Calculated longitudinal speed of sound, Young's modulus and density of crystals that contain zirconium

We calculated the longitudinal speed of sound, Young's modulus and density of 9 crystals that contain zirconium with PET-MAD-S 1.6, using UPET, and list them in the following table.

| crystal | longitudinal speed of sound (km/s) | Young's modulus (GPa) | density (g/cm³) |
|---|---|---|---|
| ZrTi2N3 (P2/m) | 8.50 | 364 | 6.0 |
| Zr2HfTiN4 (Imm2) | 7.38 | 414 | 8.5 |
| ZrTaCN (P4/mmm) | 6.36 | 364 | 10.6 |
| Zr2TiN (P6_3/mmc) | 5.99 | 176 | 6.0 |
| ZrTa3Si4 (Pm) | 5.77 | 273 | 9.9 |
| ZrHf3N4 (I4/mmm) | 5.74 | 325 | 12.1 |
| ZrTaSi2Ge2 (C2) | 5.70 | 234 | 8.1 |
| ZrHf4TiN4 (Pm) | 5.28 | 250 | 11.1 |
| SrZrSb2 (R-3m) | 4.02 | 77 | 5.8 |

Of all entries, ZrTi2N3 has the highest longitudinal speed of sound, at 8.50 km/s, and SrZrSb2 the lowest longitudinal speed of sound, at 4.02 km/s. Crystals with a higher Young's modulus tend to have a higher longitudinal speed of sound as well.

Compared with Zr2TiN, ZrHf3N4 has a higher Young's modulus (325 GPa versus 176 GPa) and yet a lower longitudinal speed of sound (5.74 km/s versus 5.99 km/s). The 6 crystals that contain nitrogen have a mean longitudinal speed of sound of 6.54 km/s, the others one of 5.16 km/s.